Calculations with PET-MAD-S 1.6+D3(BJ) in UPET 0.3.1 give the mean nearest-neighbour distance, bulk modulus and Debye temperature shown here. The set holds 11 crystals that contain germanium.

```
crystal,mean nearest-neighbour distance (Å),bulk modulus (GPa),elastic Debye temperature (K)
Ti2PdPtSiGe (Pmm2),2.5278,155.3,364
Zn4Ge2SnPbAs8 (C2),2.4597,62.9,282
Zn2Cd2SiGeS8 (C2/m),2.3662,83.6,308
Zn2GeSe2S2 (P-42m),2.3072,45.5,285
Zn2GeSe2S2 (Fmm2),2.2960,46.1,283
GePbC2 (P-4m2),2.0786,130.7,425
GeC (zinc blende),1.9719,184.1,729
GeC (wurtzite),1.9687,182.4,719
Ge3N4 (Fd-3m),1.9113,241.2,786
ZrZn4SiGeSnN8 (P1),1.8853,168.5,531
Ge2SnN4 (P2_1/m),1.8587,164.2,447
```

Debye temperature and bulk modulus tend to move together. Where the Debye temperature is higher, the bulk modulus is mostly higher. Not every crystal fits. Zn2GeSe2S2 (P-42m) has a higher Debye temperature than Zn4Ge2SnPbAs8 (285 K against 282 K), but a lower bulk modulus (45.5 GPa against 62.9 GPa). The 3 crystals that contain sulfur have a mean Debye temperature of 292 K. The others average 535 K. The highest Debye temperature belongs to Ge3N4 (786 K). The lowest Debye temperature belongs to Zn4Ge2SnPbAs8 (282 K).